The table lists the substitution energy, change in volume per atom and distance to the site's neighbours of 8 point defects in crystals that contain phosphorus, calculated with LDA in VASP.

| crystal | crystal structure | defect | substitution energy (eV) | change in volume (%) | mean distance to neighbours (Å) |
|---|---|---|---|---|---|
| GaBP2 | R3m | Zn-doped, cell of 28 atoms | 0.3 | -1.1 | 2.2342 |
| Al4AsP3 | Amm2 | Sn-doped, cell of 32 atoms | 1.8 | 1.2 | 2.5521 |
| CeOs4P12 | Im-3 | Ge-doped, cell of 34 atoms | 1.4 | 0.7 | 2.4128 |
| Y4P2S3 | P-6m2 | I-doped, cell of 27 atoms | 2.0 | 1.9 | 2.8991 |
| Al3Ga3Sb5P | P3m1 | Zn-doped, cell of 36 atoms | 0.4 | -0.6 | 2.5615 |
| In6As5P | C222 | Si-doped, cell of 24 atoms | 1.4 | -0.6 | 2.5423 |
| AlGa5AsP5 | Pm | Zn-doped, cell of 24 atoms | 0.8 | -0.4 | 2.3310 |
| Al2AsP | R3m | S-doped, +1.5% biaxial strain in the (0001) plane, cell of 28 atoms | -0.2 | -1.2 | 2.4391 |

Change in volume per atom and substitution energy tend to rise together: a larger change in volume per atom mostly means a higher substitution energy. Zn-doped AlGa5AsP5 is an exception: its change in volume per atom is larger than that of Si-doped In6As5P (-0.4 % against -0.6 %), yet its substitution energy is lower (0.8 eV against 1.4 eV). Averaged over the 3 crystals that contain gallium, the change in volume per atom is -0.7 %. Over the others it is 0.4 %.

Only neutral defects are considered, and atoms are exchanged with the pure elements in computing their energies.